## Calculated Poisson's ratio, Young's modulus and density of crystals of four elements

Listed are 8 crystals of four elements with their Poisson's ratio, Young's modulus and density, all computed at the PBE+D3(BJ) level in VASP.

| crystal | structure | Poisson's ratio | Young's modulus (GPa) | density (g/cm³) |
|---|---|---|---|---|
| SbAsI3Cl3 | P3 | 0.193 | 12.2 | 4.106 |
| AlGaIn2Te4 | P3m1 | 0.243 | 38.9 | 5.358 |
| NbSbN2Cl2 | R3m | 0.333 | 44.7 | 5.005 |
| Ga3InSeS3 | P3m1 | 0.252 | 47.7 | 4.430 |
| HfSnSe2S2 | P2/m | 0.266 | 49.9 | 6.036 |
| LuScBr2O2 | P4mm | 0.285 | 54.5 | 6.140 |
| Hf4TeSe6S | P3m1 | 0.203 | 60.0 | 7.660 |
| HfPtSe3S | P3m1 | 0.221 | 69.3 | 8.087 |

The highest density belongs to HfPtSe3S (8.087 g/cm³), the lowest density to SbAsI3Cl3 (4.106 g/cm³). Crystals with a higher Young's modulus mostly have a higher density. Ga3InSeS3 is an exception: its Young's modulus is higher than that of AlGaIn2Te4 (47.7 GPa against 38.9 GPa), yet its density is lower (4.430 g/cm³ against 5.358 g/cm³). The 3 crystals that contain hafnium have a mean density of 7.261 g/cm³, the others one of 5.008 g/cm³.